## Volume per atom and density of crystals of three elements

We calculate the volume per atom and density of 15 crystals of three elements with LDA, running CP2K, and collect the results in this table. Unlike the other columns, the mean atomic mass follows from the formula rather than from the calculations.

```
crystal	volume per atom (Å³)	mean atomic mass (u)	density (g/cm³)
Mg5ZnS6 (R3)	21.772	31.6	2.410
Cs4Cl3F (Pm-3m)	36.284	82.1	3.758
Al5InAs6 (Pm)	23.111	58.3	4.187
AgGaS2 (Amm2)	20.906	60.4	4.800
AlGa5As6 (P31m)	22.218	68.8	5.139
Ga2TeSe (P-6m2)	26.584	86.5	5.403
Sb2TeS2 (R-3m)	25.323	87.0	5.708
Cd4Te3Se (P-4m2)	31.970	113.9	5.918
AlAgO2 (P4/mmm)	11.602	41.7	5.970
GeSb2Se4 (I-4m2)	25.032	90.3	5.990
ScNiSb (half-Heusler)	17.721	75.1	7.041
In2SbAs (P4mm)	25.114	106.6	7.047
Hg4TeS3 (P-4m2)	26.883	128.3	7.923
SnPb3Te4 (Pm-3m)	31.647	156.3	8.203
Bi4IN (P3m1)	27.672	162.8	9.770
```

The table's highest density belongs to Bi4IN (9.770 g/cm³), its lowest to Mg5ZnS6 (2.410 g/cm³). In most cases, a crystal whose mean atomic mass is higher also has a higher density.

The tendency does not hold for Cs4Cl3F and AlAgO2. Although Cs4Cl3F has a higher mean atomic mass (82.1 u, against 41.7 u for AlAgO2), its density of 3.758 g/cm³ is lower than the 5.970 g/cm³ of AlAgO2. Cs4Cl3F is less dense than AlAgO2 despite its heavier atoms. The reason is the volume per atom, 36.284 Å³ for Cs4Cl3F against 11.602 Å³ for AlAgO2.